## Calculated Poisson's ratio, formation energy and Young's modulus for crystals that contain nickel

The table below lists Poisson's ratio, formation energy and Young's modulus for 14 crystals that contain nickel, all calculated with r2SCAN in the unnamed code.

```
crystal               Poisson's ratio  formation energy (eV/atom)  Young's modulus (GPa)
YNiBi (half-Heusler)             0.24                       −0.77                 135.74
Ta8Ni3Pt (P422)                  0.31                       −0.31                 270.65
Al6Ni3PtRu2 (P4/mmm)             0.28                       −0.77                 250.68
Al2Ni3Pt3 (Fmmm)                 0.29                       −0.64                 278.32
Nb5VNi2 (P-4m2)                  0.31                       −0.06                 220.61
VNi4Mo (Pmmn)                    0.32                       −0.14                 267.10
NiGe2 (fluorite)                 0.37                       −0.11                  98.50
Al4NiRu3 (Im-3m)                 0.25                       −0.76                 309.86
Ni2BC (C2/m)                     0.35                        0.16                 206.85
Al3NiCu (P3m1)                   0.21                       −0.46                 226.38
NiPt3Si4 (Pm)                    0.31                       −0.64                 218.13
NiPtSi2 (Pmn2_1)                 0.30                       −0.57                 217.40
NiCu2Pt (I4/mmm)                 0.37                       −0.06                 157.69
Ni4W (I4/m)                      0.32                       −0.06                 280.27
```

Sorting by formation energy mostly sorts by Poisson's ratio as well: crystals with a higher formation energy generally show a higher Poisson's ratio. Al3NiCu goes against this: its formation energy is higher than that of Al6Ni3PtRu2 (−0.46 eV/atom against −0.77 eV/atom), yet its Poisson's ratio is lower (0.21 against 0.28). Nb5VNi2 and VNi4Mo do not follow the trend either. The formation energy of Nb5VNi2 is higher (−0.06 eV/atom versus −0.14 eV/atom), while its Poisson's ratio is lower (0.31 versus 0.32 for VNi4Mo).